Here we give the elastic constant C44, minimum optical phonon frequency and formation energy for 10 crystals that contain titanium. These are calculated values, obtained with PET-OMAD-S in UPET 0.3.1. The mean atomic mass column needs no calculation, since it is fixed by the formula of each crystal.

\begin{tabular}{lrrrrr}
\hline
crystal & structure & C44 (GPa) & min. optical phonon at Γ (cm⁻¹) & mean atomic mass (u) & formation energy (eV/atom) \\
\hline
TiV4Mo & F-43m & 36 & 146.25 & 58 & -0.007 \\
SrTiB4C4 & P4/m & 51 & 95.41 & 23 & -0.144 \\
TiTaAl5Mo & P4/mmm & 87 & 121.70 & 57 & -0.249 \\
TiIr3 & I4/mmm & 216 & 116.30 & 156 & -0.600 \\
ZrTi3Ge2 & I4mm & 67 & 117.14 & 63 & -0.728 \\
TiMo3CN3 & P3m1 & 200 & 119.60 & 49 & -0.813 \\
ZrTi2C3 & I4/mmm & 131 & 191.95 & 37 & -0.855 \\
HfTiNbC3 & I4mm & 137 & 150.24 & 59 & -0.866 \\
Ti4NbN5 & R-3m & 197 & 121.27 & 35 & -1.810 \\
Zr2Ti4NbN7 & R-3m & 189 & 93.77 & 40 & -1.826 \\
\hline
\end{tabular}

The highest minimum optical phonon frequency in the table, 191.95 cm⁻¹, is found for ZrTi2C3. At the other end, Zr2Ti4NbN7 has the lowest minimum optical phonon frequency, 93.77 cm⁻¹. Across the table, the minimum optical phonon frequency does not follow the elastic constant C44 in any obvious way.

A calculation of this type does not establish that a crystal can be made, and several of the crystals here exist only on paper.